Below are calculated values of Young's modulus and transverse speed of sound for 21 crystals of space group C2. All calculations used SevenNet-0 in SevenNet 0.13.0.

```
crystal,Young's modulus (GPa),transverse speed of sound (km/s)
ZnCd6Hg3Te8Se2,28.27,1.3
In2Ag2Se3S,30.85,1.5
In2Ag2SeS3,31.82,1.5
Li2Ga2TeSe3,31.32,1.7
Al2GaAg3Se6,39.14,1.7
V2ZnCdO7,42.00,1.8
AlB2BiO6,38.75,2.0
Ni2Pt2RhRu,162.06,2.0
Li2Ga2TeO3,42.81,2.0
Li2Ga2TeS3,38.81,2.1
TiGe2O6,39.39,2.3
SnCO4,66.22,2.3
Al3GaCd2S8,50.48,2.5
Fe2TeSO8F2,71.65,2.8
Si4GeSnO12,66.66,3.0
Y2TaNbO8,154.04,3.0
ZrHfN2,257.80,3.1
HfCdSi2O7,147.94,3.2
LaYSi2O7,122.19,3.3
Ta3NbN4,385.19,3.4
ScInSi2O7,161.08,3.9
```

As a rule, the Young's modulus is higher for the crystals whose transverse speed of sound is higher. The tendency does not hold for Si4GeSnO12 and Ni2Pt2RhRu. Although Si4GeSnO12 has the higher transverse speed of sound, 3.0 km/s against 2.0 km/s, its Young's modulus of 66.66 GPa is lower than the 162.06 GPa of Ni2Pt2RhRu. Of all entries, ScInSi2O7 has the highest transverse speed of sound (3.9 km/s). The lowest belongs to ZnCd6Hg3Te8Se2 (1.3 km/s). Averaged over the 4 crystals that contain silicon, the transverse speed of sound is 3.4 km/s. Over the remaining crystals it is 2.2 km/s.